Crystals of space group P4_2/mnm: density and volume per atom

Values of density and volume per atom for 16 crystals of space group P4_2/mnm are given below. They were computed with UPET 0.3.1 using PET-MAD-S 1.6. Mean atomic masses are obtained from the formulas and are independent of the calculations.

```
crystal   density (g/cm³)  mean atomic mass (u)  volume per atom (Å³)
Li2TiF6              3.08                    20                 10.52
SiO2                 4.27                    20                  7.79
AlP                  2.23                    29                 21.53
GeO2                 6.22                    35                  9.32
Li2PtF6              5.49                    36                 10.86
SeO2                 5.23                    37                 11.75
ZrO2                 5.30                    41                 12.86
Zn2C                 6.39                    48                 12.36
MgTa2O6              7.83                    54                 11.37
In2WO6               7.65                    57                 12.29
ZrNi4As2             8.60                    68                 13.13
HfO2                 9.30                    70                 12.53
AlSb                 3.99                    74                 30.92
MgTe                 3.57                    76                 35.29
PbCl2                4.57                    93                 33.71
PbBr2                5.26                   122                 38.64
```

No clear dependence of density on mean atomic mass is apparent in these data. The largest value of density belongs to HfO2 (9.30 g/cm³), the smallest to AlP (2.23 g/cm³).